## Maximum zone-centre phonon frequency without LO shift, basal-plane lattice thermal conductivity at 300 K and volume per atom in a set of crystals of three elements

Using the unnamed code with PBEsol, we calculated the maximum zone-centre phonon frequency without LO shift, basal-plane lattice thermal conductivity at 300 K and volume per atom for 14 crystals of three elements. The table shows what came out.

```
crystal   structure  max. phonon at Γ, no LO shift (cm⁻¹)  basal-plane lattice thermal conductivity at 300 K (W/(m K))  volume per atom (Å³)
LaScO3        P-6m2                                 648.0                                                          9.0                  18.3
ZnCd2Te3       P3m1                                 179.8                                                          4.6                  32.0
MgHfO3          R3c                                 749.2                                                         10.5                  11.3
Cd2TeSe       I-42d                                 181.6                                                          4.7                  31.0
Cd4Te3Se      P-4m2                                 169.4                                                          4.7                  32.6
Si3Ge4Sn        R3m                                 392.0                                                         32.9                  23.0
ZnCdO2        P-4m2                                 494.8                                                         18.9                  13.8
MgHgSe2       I-42d                                 283.9                                                          1.1                  27.4
LaYO3         P-6m2                                 607.8                                                          9.3                  20.2
Zn2CdTe3       P3m1                                 194.8                                                          5.2                  29.9
ZnCdTe2        P3m1                                 189.8                                                          4.1                  31.0
GeSnO4       I4_1md                                 797.0                                                         12.4                  10.8
Cd2HgTe3       P3m1                                 149.4                                                          2.4                  34.3
Zn4Te3Se      P-4m2                                 208.9                                                         12.4                  26.5
```

The basal-plane lattice thermal conductivity at 300 K and the volume per atom mostly move in opposite directions here. The tendency does not hold everywhere. Compare Cd4Te3Se and MgHgSe2: the basal-plane lattice thermal conductivity at 300 K is 4.7 W/(m K) for Cd4Te3Se and 1.1 W/(m K) for MgHgSe2, while the volume per atom is 32.6 Å³ for Cd4Te3Se and 27.4 Å³ for MgHgSe2, so the volume per atom of Cd4Te3Se is larger.

If we split the table, the 7 crystals that contain tellurium come to a mean basal-plane lattice thermal conductivity at 300 K of 5.4 W/(m K), compared with 13.4 W/(m K) for the others. Si3Ge4Sn has the highest basal-plane lattice thermal conductivity at 300 K here, 32.9 W/(m K), while MgHgSe2 has the lowest basal-plane lattice thermal conductivity at 300 K, 1.1 W/(m K).